Density and volume per atom for a set of crystals of two elements

Using VASP at the PBE level, we obtained the density and volume per atom of 7 crystals of two elements, as listed below. Unlike the other columns, the mean atomic mass is obtained from the formula rather than from the calculations.

```
crystal	mean atomic mass (u)	density (g/cm³)	volume per atom (Å³)
LuSc (rock salt)	110	6.2	29.44
VI (rock salt)	89	5.7	26.02
SnAs2 (F-43m)	90	5.8	25.70
Al4As (I4/mmm)	37	3.2	18.87
Li3Hg (Fm-3m)	55	5.3	17.41
Mo3Sb (P6_3/mmc)	102	10.1	16.88
Li3Ga5 (P1)	46	4.7	16.32
```

A higher mean atomic mass is, for most entries, accompanied by a higher density. For LuSc and Mo3Sb, the trend does not hold: the mean atomic mass is 110 u for LuSc and 102 u for Mo3Sb, whereas the density is 6.2 g/cm³ and 10.1 g/cm³, respectively, so the density of LuSc is lower. Despite heavier atoms, LuSc falls below Mo3Sb in density. Each atom of LuSc occupies 29.44 Å³, compared with 16.88 Å³ in Mo3Sb, and since density is mean atomic mass over volume per atom, this larger volume decides the comparison.